This memo collects calculated effective electron mass, effective hole mass and minimum direct gap for 6 crystals of three elements. The calculations were run with LDA (VWN) in FLEUR. The calculations were performed on crystal structures previously relaxed with r2SCAN. The mean atomic mass is taken from the formula of each crystal and was not calculated.

```
crystal	electron mass (mₑ)	hole mass (mₑ)	minimum direct gap (eV)	mean atomic mass (u)
NaCoO2 (R-3m)	1.061	3.7	0.82	28.48
NaTaO2 (P6_3/mmc)	3.353	0.6	1.38	58.98
GaBN2 (R3m)	0.437	0.6	3.40	27.14
ZrPtGe (half-Heusler)	1.119	0.4	1.73	119.64
GaBP2 (P3m1)	0.319	0.3	1.02	35.62
B2PN (P-4m2)	0.282	0.3	0.48	16.65
```

The effective electron mass and the mean atomic mass mostly move in the same direction. A crystal with a larger effective electron mass usually also has a higher mean atomic mass. Comparing NaCoO2 with GaBP2 shows an exception. The effective electron mass of NaCoO2 is larger (1.061 mₑ against 0.319 mₑ), while its mean atomic mass is lower (28.48 u against 35.62 u). The effective electron mass ranges from 0.282 mₑ for B2PN to 3.353 mₑ for NaTaO2.